### Screening of crystals that contain oxygen by minimum direct gaps

For this screening we calculated the minimum direct gaps of 7 crystals that contain oxygen using AM05 as implemented in VASP 6.6.1, and the results are collected in the table. Before these calculations, all structures had been relaxed with HSE06. The column with the mean atomic mass needs no calculation, since it follows from the chemical formula.

```
crystal    structure  mean atomic mass (u)  minimum direct gap (eV)
Ba2LaTaO6        R-3                 69.05                    3.767
Ta2O5           C2/c                 63.13                    3.295
CaTiO3        I4/mcm                 27.19                    2.275
Ba2HfTiO6     P4/mmm                 59.70                    1.949
NbO2          I4_1/a                 41.63                    0.433
Ba2AgSbO6       I4/m                 60.03                    1.000
SiO2          C222_1                 20.03                    5.841
```

In this table, the minimum direct gap and the mean atomic mass show no clear relation to each other. At the top of the range, the minimum direct gap of SiO2 is largest, at 5.841 eV. At the bottom sits NbO2, with 0.433 eV.